Data set on crystals that contain selenium, with minimum direct gap and formation energy

PBE calculations in Quantum ESPRESSO gave the minimum direct gap and formation energy listed here for 11 crystals that contain selenium.

| crystal | structure | minimum direct gap (eV) | formation energy (eV/atom) |
|---|---|---|---|
| TaBiSe4 | I4_1/amd | 2.56 | −0.47 |
| Zn4CdSe4S | Imm2 | 1.08 | −0.70 |
| Mg2Pb3Se2S3 | R3m | 0.84 | −0.82 |
| CdHg5Se6 | C2 | 0.83 | −0.24 |
| Pb5Te4Se | C2/m | 0.75 | −0.44 |
| Li5TaSe5 | C2/m | 0.58 | −1.00 |
| Zn6SnTe6Se | Cm | 0.57 | −0.37 |
| HgPbSe2 | P3m1 | 0.53 | −0.28 |
| Pb3TeSe2 | Immm | 0.42 | −0.50 |
| Cd3Te2Se | P3m1 | 0.22 | −0.49 |
| Zn2Hg2SeS3 | P3m1 | 0.15 | −0.42 |

The minimum direct gap ranged from 0.15 eV for Zn2Hg2SeS3 to 2.56 eV for TaBiSe4. In this set, minimum direct gap and formation energy appeared unrelated. Although Mg2Pb3Se2S3 and CdHg5Se6 were close in minimum direct gap (0.84 eV, 0.83 eV), their formation energy was not: −0.82 eV/atom for Mg2Pb3Se2S3, −0.24 eV/atom for CdHg5Se6.